The table below lists the outward shift of the neighbours, defect formation energy and maximum shift of a host atom of 14 point defects in crystals that contain tungsten, all calculated with PET-OMat-S in UPET.

```
crystal    crystal structure                                                     defect  mean outward shift of neighbours (Å)  defect formation energy (eV)  max. shift of a host atom (Å)
TaWMo                   I4mm                        Mo-on-Ta antisite, cell of 27 atoms                                 -0.02                         0.345                          0.023
TiTaW                   Imma                         W-on-Ta antisite, cell of 36 atoms                                 -0.01                         0.640                          0.019
ZrW2             cubic Laves                         W-on-Zr antisite, cell of 24 atoms                                 -0.02                         1.140                          0.028
Ti3WC4                  R-3m           W-on-Ti antisite (site 2 of 2), cell of 32 atoms                                 -0.01                         1.314                          0.016
WMoN2                   P3m1         N vacancy (next to 3 Mo and 1 W), cell of 35 atoms                                 -0.13                         1.525                          0.156
TiWSi3C5                P3m1         C vacancy (next to 3 Si and 1 W), cell of 39 atoms                                 -0.13                         1.705                          0.369
W2MoSi6                 C2/m  Si vacancy (next to 3 Mo, 5 Si and 2 W), cell of 26 atoms                                  0.00                         2.195                          0.110
NbW2MoSi8               P2/m  Si vacancy (next to 2 Nb, 5 Si and 3 W), cell of 23 atoms                                 -0.01                         2.561                          0.083
W3Mo5                   Pmmm                 Mo vacancy (site 2 of 4), cell of 31 atoms                                 -0.03                         3.125                          0.032
W                        bcc                                W vacancy, cell of 31 atoms                                 -0.03                         3.277                          0.025
Ta3W4                     R3                  W vacancy (site 2 of 2), cell of 34 atoms                                 -0.04                         3.945                          0.140
Nb2Co9W                  R3m                 Nb vacancy (site 2 of 2), cell of 35 atoms                                 -0.08                         4.082                          0.100
WSe2                       –                  Se-on-W antisite, sheet, cell of 36 atoms                                  0.13                         5.052                          0.193
Hf2TiWC4                C2/m                                W vacancy, cell of 31 atoms                                  0.08                         5.396                          0.120
```

There is no obvious pattern linking the outward shift of the neighbours to the maximum shift of a host atom in this set.

The defects here are neutral, and their energies refer to atoms exchanged with the pure elements.